The table below lists the defect formation energy, outward shift of the neighbours and maximum shift of a host atom of 12 point defects in crystals that contain cadmium, which I calculated with PET-OMat-S in UPET 0.3.1.

| crystal | crystal structure | defect | defect formation energy (eV) | mean outward shift of neighbours (Å) | max. shift of a host atom (Å) |
|---|---|---|---|---|---|
| MgCdSe2 | R3m | Se vacancy (next to 3 Cd and 1 Mg), cell of 27 atoms | 2.8 | -0.29 | 0.59 |
| CdZnS2 | P3m1 | S vacancy (next to 3 Cd and 1 Zn), cell of 35 atoms | 2.0 | -0.26 | 0.56 |
| Al4Cd | R-3m | Cd vacancy, cell of 34 atoms | -0.1 | -0.06 | 0.09 |
| Zn2CdHgS4 | P3m1 | S vacancy (next to 4 Zn), cell of 31 atoms | 3.4 | -0.05 | 0.66 |
| Zr5CdPb3 | P6_3/mcm | Cd-on-Pb antisite, cell of 36 atoms | 0.7 | -0.01 | 0.10 |
| HgCdSe2 | P3m1 | Hg-on-Cd antisite, cell of 36 atoms | 0.9 | 0.02 | 0.02 |
| Zn3Cd2Se2S3 | R3m | S vacancy (site 2 of 3), cell of 29 atoms | 2.9 | 0.03 | 0.78 |
| GaInCdO4 | Imma | Cd-on-In antisite, cell of 28 atoms | 2.7 | 0.09 | 0.12 |
| Cd2SeS | I-42d | Se-on-S antisite, cell of 40 atoms | 0.1 | 0.09 | 0.09 |
| CaCdH4O4 | – | H vacancy (site 2 of 2), sheet, cell of 19 atoms | 3.2 | 0.11 | 0.18 |
| RbCdF3 | cubic perovskite | Rb vacancy, cell of 39 atoms | 4.9 | 0.15 | 0.15 |
| CdBr2 | – | Br vacancy, sheet, cell of 35 atoms | 2.2 | 0.34 | 0.34 |

Looking at the defect formation energies and maximum shifts of a host atom together, a higher defect formation energy is mostly accompanied by a larger maximum shift of a host atom. The tendency does not hold for the Rb vacancy in RbCdF3 and the Se vacancy in MgCdSe2. The defect formation energy of the Rb vacancy in RbCdF3 is higher (4.9 eV, against 2.8 eV for the Se vacancy in MgCdSe2). Its maximum shift of a host atom is smaller (0.15 Å, against 0.59 Å). Of the crystals in the table, the Rb vacancy in RbCdF3 has the highest defect formation energy (4.9 eV) and the Cd vacancy in Al4Cd the lowest (-0.1 eV). The defect energies are for neutral defects, taking the pure elements as the source and sink of exchanged atoms.